**A table of calculated shear modulus and density for crystals of space group Pm**

We calculated the shear modulus and density of 12 crystals of space group Pm with PET-OMat-S, using UPET, and collected the results in the table below.

```
crystal	shear modulus (GPa)	density (g/cm³)
VPt7Si5Ge3	54.7	11.698
Al2NiCu4Ag	41.6	7.587
TaNb2PdSi4	52.5	7.806
AlInAg2Se4	13.1	5.071
In2AsP	28.4	4.971
Ti3Ni4Si	54.2	6.497
CoNi2PdPt	84.9	12.267
HfTaW2Si4	95.2	11.402
Mg3Zn5Cd2Te10	16.3	4.876
CoPd3Pt2Si3	43.5	11.073
Mg2ZnCdTe4	13.8	4.538
ScVAlAs	46.5	4.841
```

A higher shear modulus was, as a rule, accompanied by a higher density. Against this tendency, the shear modulus of Ti3Ni4Si (54.2 GPa) exceeded that of CoPd3Pt2Si3 (43.5 GPa), while the density of Ti3Ni4Si, at 6.497 g/cm³, was lower than that of CoPd3Pt2Si3, at 11.073 g/cm³.